This table gives calculated values of the bulk modulus, Debye temperature, Poisson's ratio and maximum zone-centre phonon frequency without LO shift for 10 crystals of space group P4/mmm. The calculations were carried out with PET-MAD-S 1.6 in UPET.

\begin{tabular}{lrrrr}
\hline
crystal & bulk modulus (GPa) & elastic Debye temperature (K) & Poisson's ratio & max. phonon at Γ, no LO shift (cm⁻¹) \\
\hline
CsSnI2Br & 17.3 & 131.4 & 0.29 & 55.55 \\
AuPd & 141.4 & 207.4 & 0.38 & 180.67 \\
InAuPd2 & 124.5 & 244.9 & 0.34 & 173.89 \\
TiTaRu2 & 161.2 & 344.1 & 0.29 & 235.16 \\
In2TeSe & 45.7 & 190.2 & 0.31 & 97.94 \\
TaMoC2 & 282.9 & 486.8 & 0.31 & 524.60 \\
VAu3 & 135.3 & 190.5 & 0.39 & 241.48 \\
NaAgF2 & 60.1 & 233.2 & 0.39 & 288.70 \\
K2SnPbH6 & 25.7 & 241.9 & 0.27 & 960.25 \\
ZrTaCN & 229.4 & 543.0 & 0.24 & 561.90 \\
\hline
\end{tabular}

Crystals with a higher Debye temperature tend to have a higher bulk modulus as well, although the relation is not strict. A case that does not fit is that of K2SnPbH6 and VAu3. The Debye temperature is 241.9 K for K2SnPbH6 and 190.5 K for VAu3, and the bulk modulus is 25.7 GPa and 135.3 GPa, so the crystal with the higher Debye temperature here has the lower bulk modulus.